In this table you will find 14 films with (010) faces. I computed their work function and density of states near the Fermi level with PBE, running Quantum ESPRESSO 7.5. I should add that the structures themselves were relaxed earlier with PBEsol, not with the method used for these values.

```
crystal        crystal structure                   film  work function (eV)  DOS within 0.2 eV of the Fermi level (states/eV per atom)
Co3Te4S2(010)                  –  9 Å, S at the surface                 5.0                                                       0.82
PtSi(010)                   Pnma                  9.0 Å                 5.0                                                       0.36
NiPtW(010)                  Imm2                  9.4 Å                 4.9                                                       0.92
PtGe(010)                   Pnma                  9.2 Å                 4.8                                                       0.45
PdSi(010)                   Pnma                  8.6 Å                 4.7                                                       0.41
Ni2SiGe(010)              P2_1/m                  6.8 Å                 4.7                                                       0.43
NiPtGe2(010)              P2_1/m                  7.2 Å                 4.7                                                       0.52
WMo(010)                    Cmmm                 11.1 Å                 4.6                                                       0.75
HfTiSi4(010)                Amm2                  3.6 Å                 4.6                                                       1.13
HfTa3(010)                  Cmmm                  7.1 Å                 4.6                                                       1.57
NbMo2(010)                  Fmmm                 11.3 Å                 4.5                                                       0.73
In2SbAs(010)                  Cm                  5.7 Å                 4.3                                                       0.31
HfTiN(010)                Pmn2_1                 10.3 Å                 3.7                                                       0.91
Zr5HfN6(010)                C2/m                 14.5 Å                 2.9                                                       0.36
```

Knowing the density of states near the Fermi level of a crystal in this table tells us little about its work function. For NiPtW(010) and HfTiN(010) the density of states near the Fermi level is nearly the same, 0.92 states/eV per atom and 0.91 states/eV per atom, whereas the work function is clearly different, 4.9 eV and 3.7 eV.